We calculated the band gap and density of 11 crystals of space group P-3m1 that contain magnesium with PBEsol. The runs were done in GPAW 26.7.0. The table shows the results. The column for mean atomic mass follows directly from each formula. Measured band gaps are usually larger than those from PBEsol.

<table>
<tr><th>crystal</th><th>mean atomic mass (u)</th><th>band gap (eV)</th><th>density (g/cm³)</th></tr>
<tr><td>LiMg</td><td>15.6</td><td>0.00</td><td>1.218</td></tr>
<tr><td>Mg2SiO4</td><td>20.1</td><td>4.65</td><td>3.167</td></tr>
<tr><td>Mg5ZnO6</td><td>23.6</td><td>3.44</td><td>4.149</td></tr>
<tr><td>Mg2GeO4</td><td>26.5</td><td>3.35</td><td>3.953</td></tr>
<tr><td>Mg2SnO4</td><td>33.0</td><td>2.07</td><td>4.555</td></tr>
<tr><td>Li2Mg3Au</td><td>47.3</td><td>0.00</td><td>4.397</td></tr>
<tr><td>BaMg2P2</td><td>49.6</td><td>1.05</td><td>3.345</td></tr>
<tr><td>LaMg2Ge2</td><td>66.6</td><td>0.00</td><td>4.506</td></tr>
<tr><td>Cs2MgCdBr6</td><td>88.2</td><td>3.24</td><td>4.459</td></tr>
<tr><td>MgCd5Se6</td><td>88.3</td><td>0.00</td><td>6.699</td></tr>
<tr><td>Cs2MgHfBr6</td><td>94.8</td><td>0.00</td><td>4.926</td></tr>
</table>

- The density ranges from 1.218 g/cm³ for LiMg to 6.699 g/cm³ for MgCd5Se6.
- Crystals with a higher mean atomic mass mostly have a higher density.
- The tendency does not hold for BaMg2P2 and Mg5ZnO6. The mean atomic mass of BaMg2P2 is higher (49.6 u, against 23.6 u for Mg5ZnO6). Its density is lower (3.345 g/cm³, against 4.149 g/cm³).
- BaMg2P2 is less dense than Mg5ZnO6 because its atoms take up more room. The volumes per atom are 24.6 Å³ and 9.4 Å³. This outweighs the heavier atoms of BaMg2P2.
- Compare Cs2MgCdBr6 (mean atomic mass 88.2 u) with MgCd5Se6 (mean atomic mass 88.3 u). The mean atomic mass is nearly the same. The density is not: 4.459 g/cm³ against 6.699 g/cm³.